### Shear modulus, Fermi velocity and density of states near the Fermi level for crystals of space group Fm-3m

This table lists shear modulus, Fermi velocity and density of states near the Fermi level for 6 crystals of space group Fm-3m. All values were calculated with LDA in GPAW.

\begin{tabular}{lrrr}
\hline
crystal & shear modulus (GPa) & mean Fermi velocity (×10⁵ m/s) & DOS within 0.2 eV of the Fermi level (states/eV per atom) \\
\hline
AlCu3 & 40.15 & 12.02 & 0.3 \\
Li3Ga & 19.38 & 8.34 & 0.4 \\
Li3Cd & 10.45 & 7.81 & 0.4 \\
Li3Mg & 7.13 & 7.31 & 0.5 \\
Li3Ag & 8.70 & 7.27 & 0.4 \\
Li3Au & 11.25 & 7.23 & 0.3 \\
\hline
\end{tabular}

The shear modulus ranges from 7.13 GPa for Li3Mg to 40.15 GPa for AlCu3. A higher shear modulus tends to go with a lower density of states near the Fermi level. Compare Li3Ga with Li3Au. The shear modulus of Li3Ga, 19.38 GPa, is higher than the 11.25 GPa of Li3Au. The density of states near the Fermi level of Li3Ga, 0.4 states/eV per atom, is higher than the 0.3 states/eV per atom of Li3Au. This goes against the tendency.